Crystals that contain gallium: band gap and effective electron mass

In this exercise we work with 9 crystals that contain gallium, whose band gap and effective electron mass were computed at the optB88-vdW level in VASP. All geometries come from an earlier relaxation with PBEsol. Mean atomic masses need no calculation of this kind, since they follow from the formula.

```
crystal      structure  mean atomic mass (u)  band gap (eV)  electron mass (mₑ)
ScGa3O6            R-3                  35.0            3.5                 0.4
GaAgO2        P6_3/mmc                  52.4            0.8                 0.3
Ga2Tl2Te3Se       Fmm2                 126.2            0.3                 0.4
YAlGaN3             Cm                  37.9            1.9                 0.2
YAl2Ga2InN6         Cm                  40.1            1.7                 0.2
ScGaCu2O4        P-3m1                  38.2            1.2                 0.5
Ga2Te5            I4/m                 111.1            0.7                 0.2
Y2Al3Ga3N8          Pm                  36.2            2.4                 0.3
ScGaO3            C2/m                  32.5            4.1                 1.2
```

Next, set mean atomic mass against band gap. On the whole, the crystals with a higher mean atomic mass are those with a smaller band gap. YAl2Ga2InN6 runs against this trend. Its mean atomic mass is higher than that of ScGaCu2O4 (40.1 u against 38.2 u), yet its band gap is larger (1.7 eV against 1.2 eV). Of all entries, ScGaO3 shows the largest band gap (4.1 eV), while Ga2Tl2Te3Se shows the smallest (0.3 eV).